I ran PBEsol calculations in VASP for 6 crystals of three elements, and the table below gives the basal-plane Drude plasma energy and Debye temperature that came out of them.

\begin{tabular}{lrrr}
\hline
crystal & structure & basal-plane Drude plasma energy (eV) & elastic Debye temperature (K) \\
\hline
NbCo2Rh & P4/mmm & 4.8 & 539 \\
NbIrRu2 & P4/mmm & 7.3 & 470 \\
ScCo2Si2 & I4/mmm & 3.4 & 587 \\
TiAlC2 & R-3m & 6.2 & 759 \\
Mo2Si3Ge & P4mm & 2.1 & 685 \\
TaNbAg2 & P4/mmm & 7.8 & 238 \\
\hline
\end{tabular}

- Of all the crystals in the table, TiAlC2 has the highest Debye temperature, at 759 K, while TaNbAg2 has the lowest, at 238 K.
- The Debye temperature and the basal-plane Drude plasma energy broadly run against each other here, so that a higher Debye temperature usually comes with a lower basal-plane Drude plasma energy.
- An example that does not follow the pattern is TiAlC2, whose Debye temperature of 759 K exceeds the 587 K of ScCo2Si2, while the basal-plane Drude plasma energy of TiAlC2 (6.2 eV) is higher than that of ScCo2Si2 (3.4 eV).
- The 3 crystals that contain niobium have a mean Debye temperature of 416 K, while the others average 677 K.